# Calculated formation energy and net spin moment per atom of crystals that contain manganese

The table lists the formation energy and net spin moment per atom of 8 crystals that contain manganese, which we calculate with PW91 in SIESTA. We add the mean atomic mass from the formula. It is not a result of the calculations.

| crystal | structure | formation energy (eV/atom) | net moment per atom (μB) | mean atomic mass (u) |
|---|---|---|---|---|
| MnFeRh2 | P4/mmm | -0.173 | 0.00 | 79 |
| MnFeNi2 | Pmmm | -0.081 | 0.00 | 57 |
| Li2MnCoO4 | I-4m2 | -1.727 | 0.56 | 24 |
| MnCoCu2O4 | I-4m2 | -0.859 | 0.67 | 38 |
| MnCoCu5Pd | Pmm2 | 0.041 | 0.68 | 67 |
| LiMnPO4 | Pnma | -2.217 | 0.71 | 22 |
| LiMnPO4 | Fdd2 | -2.178 | 0.71 | 22 |
| MnInO3 | P6_3/mmc | -1.714 | 0.80 | 44 |

Crystals with a higher mean atomic mass mostly have a higher formation energy as well. The tendency does not hold for MnFeRh2 and MnFeNi2. Although MnFeRh2 has the higher mean atomic mass of the two, 79 u against 57 u, its formation energy of -0.173 eV/atom is lower than the -0.081 eV/atom of MnFeNi2.